Computed values for films with (0001) faces: mean nearest-neighbour distance and work function

Using SIESTA with LDA, the mean nearest-neighbour distance and work function were calculated for 8 films with (0001) faces, and the results are gathered in the table.

| crystal | crystal structure | film | mean nearest-neighbour distance (Å) | work function (eV) |
|---|---|---|---|---|
| Tl(0001) | – | 14 Å, Tl at the surface | 3.27 | 3.687 |
| Mg(0001) | hcp | 7.7 Å | 3.13 | 3.473 |
| Ti3Sn(0001) | – | 7 Å, Sn at the surface | 2.81 | 4.080 |
| TcW(0001) | – | 9 Å, W at the surface | 2.69 | 5.067 |
| Rh(0001) | hcp | 4.3 Å | 2.59 | 5.428 |
| Ni3Sn(0001) | P6_3/mmc | 8.4 Å | 2.48 | 4.851 |
| Cu(0001) | – | 14 Å, Cu at the surface | 2.47 | 5.121 |
| Ni3S2(0001) | R32 | 9.3 Å | 2.18 | 5.444 |

There is a general trend for the work function to be smaller where the mean nearest-neighbour distance is larger. Tl(0001) does not fit this tendency: its mean nearest-neighbour distance is larger than that of Mg(0001) (3.27 Å against 3.13 Å), yet its work function is larger (3.687 eV against 3.473 eV).